### Table: density and lattice parameter a of crystals of space group Pmmm that contain nickel

Below: density and lattice parameter a for 9 crystals of space group Pmmm that contain nickel, as calculated with EAM in LAMMPS.

| crystal | density (g/cm³) | a (Å) |
|---|---|---|
| NiCu8Pt3 | 13.6 | 3.595 |
| CoNiCuPt | 13.3 | 3.632 |
| Fe2CoNi | 8.4 | 2.515 |
| Fe3Co4Ni5 | 8.6 | 3.544 |
| Fe2Co3Ni2Pt | 10.9 | 3.582 |
| Ta2Ni5Pd5 | 11.9 | 3.637 |
| NiCu3 | 8.8 | 2.519 |
| Fe2Ni5Cu | 8.7 | 3.561 |
| FeNi3 | 8.7 | 2.493 |

The lattice parameter a ranged from 2.493 Å for FeNi3 up to 3.637 Å for Ta2Ni5Pd5. In most cases, a crystal with a higher density also showed a larger lattice parameter a. NiCu8Pt3 and Ta2Ni5Pd5 were one exception. Although NiCu8Pt3 had the higher density (13.6 g/cm³, against 11.9 g/cm³ for Ta2Ni5Pd5), its lattice parameter a of 3.595 Å was smaller than the 3.637 Å of Ta2Ni5Pd5. The 3 crystals that contain platinum had a mean lattice parameter a of 3.603 Å. The others had a mean of 3.045 Å. Fe3Co4Ni5 and FeNi3 had nearly the same density (8.6 g/cm³ and 8.7 g/cm³) but clearly different values of lattice parameter a (3.544 Å and 2.493 Å).